**A table of single layers with their mean nearest-neighbour distance and band gap**

We calculated the mean nearest-neighbour distance and band gap of 7 single layers with r2SCAN in VASP 6.6.1, and the table collects the results.

```
crystal	mean nearest-neighbour distance (Å)	band gap (eV)
GaSbSe3	2.67	0.00
Mo2Te3Se	2.63	1.20
Ta2Sn2Se7S	2.58	0.00
W2Te3S	2.56	1.17
Pt3Te4S2	2.53	0.58
SiSn2S6	2.39	1.68
AlGaIn2SeS3	2.37	2.44
```

A larger mean nearest-neighbour distance tends to go with a smaller band gap in this table. The tendency does not hold for Mo2Te3Se and Pt3Te4S2. Although Mo2Te3Se has the larger mean nearest-neighbour distance, 2.63 Å compared with 2.53 Å, its band gap of 1.20 eV is larger than the 0.58 eV of Pt3Te4S2.